This data set holds 10 crystals that contain oxygen with their band gap and volume per atom, all calculated with PBE using VASP.

| crystal | band gap (eV) | volume per atom (Å³) |
|---|---|---|
| SnPb5O6 (P4mm) | 1.5 | 22.1 |
| K2PtO2 (P-3m1) | 0.0 | 21.4 |
| La2O3 (Pm-3m) | 0.6 | 19.1 |
| InGe3O3 (Cm) | 0.0 | 18.8 |
| Se3O2 (P-3m1) | 0.0 | 17.8 |
| SiO2 (P6_3/mmc) | 5.4 | 17.3 |
| Zr3SiO (R-3m) | 0.0 | 17.0 |
| Li2O (P6/mmm) | 3.3 | 14.1 |
| Si3O2 (P4/mmm) | 0.0 | 12.8 |
| HfTi3O8 (Cmmm) | 1.9 | 9.8 |

Across these crystals, the band gap and the volume per atom varied without any clear relation to each other.